Listed here are 13 crystals that contain silicon with their density and mean nearest-neighbour distance, calculated with PET-MAD-S 1.6 in UPET. The mean atomic mass follows directly from the formula and was not calculated.

| crystal | structure | mean atomic mass (u) | density (g/cm³) | mean nearest-neighbour distance (Å) |
|---|---|---|---|---|
| TaWSi2Ge2 | Amm2 | 94.37 | 10.7 | 2.668 |
| HfSiGePbO8 | P-1 | 51.20 | 7.8 | 1.867 |
| Zr3Ru2MoSi3 | Amm2 | 72.89 | 7.5 | 2.582 |
| Zr3WSi4 | Pm | 71.23 | 7.2 | 2.540 |
| ZrHfSiGeO8 | I-4m2 | 41.54 | 6.1 | 1.756 |
| ZrSiGe2O8 | Cmm2 | 32.71 | 5.5 | 1.849 |
| Be2SiSnSb2As2 | P1 | 69.77 | 5.0 | 2.373 |
| ZrSi7C8 | P3m1 | 23.99 | 3.6 | 1.902 |
| Ti3Si3N8 | Pm | 24.28 | 3.4 | 1.784 |
| Si3N4 | P31c | 20.04 | 3.2 | 1.728 |
| Si6GeC | Cm | 31.64 | 3.0 | 2.140 |
| Si3P4 | I-43d | 29.74 | 2.6 | 2.264 |
| SiO2 | P6_522 | 20.03 | 1.8 | 1.604 |

The mean nearest-neighbour distance tends to be larger in crystals whose mean atomic mass is higher. Compare ZrHfSiGeO8 and ZrSi7C8. The mean atomic mass is 41.54 u for ZrHfSiGeO8 and 23.99 u for ZrSi7C8. The mean nearest-neighbour distance of ZrHfSiGeO8, 1.756 Å, is nevertheless smaller than that of ZrSi7C8, 1.902 Å. The mean nearest-neighbour distance is largest for TaWSi2Ge2 and smallest for SiO2.